We start from a table of 11 crystals of space group R-3m. The columns give the volume per atom, Debye temperature and elastic constant C33, which were obtained from PET-MAD-S 1.6 calculations run in UPET.

```
crystal     volume per atom (Å³)  elastic Debye temperature (K)  C33 (GPa)
W2Mo5                      15.87                          372.5        332
Zn6AsP3                    18.46                          348.1        136
Hf2Nb3N5                   11.20                          471.9        337
Sc4Zn2CuIr                 17.54                          333.4        168
TiVGe2                     16.21                          421.5        162
Si3Ge3N8                    9.03                          993.4        646
BaSrF4                     17.99                          327.3        111
ZrHfTi2N4                  10.73                          628.5        385
Sc3InN4                    11.58                          729.3        403
Ge2Sn2Se3S                 24.16                          269.7         84
Pb2IN                      26.21                          167.6         93
```

- The largest volume per atom in the table belongs to Pb2IN (26.21 Å³). The smallest belongs to Si3Ge3N8 (9.03 Å³).
- As a rule, a higher elastic constant C33 tends to come with a smaller volume per atom in this table, though not in every case.
- An exception appears with Zn6AsP3 and BaSrF4. Although Zn6AsP3 has the higher elastic constant C33 (136 GPa against 111 GPa), its volume per atom of 18.46 Å³ is larger than the 17.99 Å³ of BaSrF4.